This table covers 7 films that contain silicon. For each crystal it gives ionisation energy, electron affinity, band gap and surface energy. The values come from r2SCAN+D4 calculations run in the unnamed plane-wave code.

```
crystal          crystal structure    film  ionisation energy (eV)  electron affinity (eV)  band gap (eV)  surface energy (J/m²)
Sr3SiO(001)                   Pnma   3.5 Å                   2.501                    2.24           0.26                  0.758
SiO2(101)                 P4_12_12   4.1 Å                   8.714                    2.25           6.46                  0.688
ThSiO4(110)               I4_1/amd  10.1 Å                   7.265                    2.52           4.74                  1.391
Cu2SiS3(110)                Cmc2_1  10.9 Å                   5.395                    3.85           1.54                  0.598
CdSiBi2(110)                 I-42d  11.5 Å                   4.408                    4.14           0.27                  0.450
Si3N4(0001)                 P6_3/m   4.4 Å                   5.987                    4.30           1.69                  3.362
Al2Ga2SiO8(001)               C2/m  22.4 Å                   6.834                    4.38           2.45                  1.943
```

The band gap is largest for SiO2(101) (6.46 eV) and smallest for Sr3SiO(001) (0.26 eV). Sorting the table by band gap also sorts it by ionisation energy. No crystal is out of place. Averaged over the 4 crystals that contain oxygen, the band gap is 3.48 eV. Averaged over the others, it is 1.17 eV.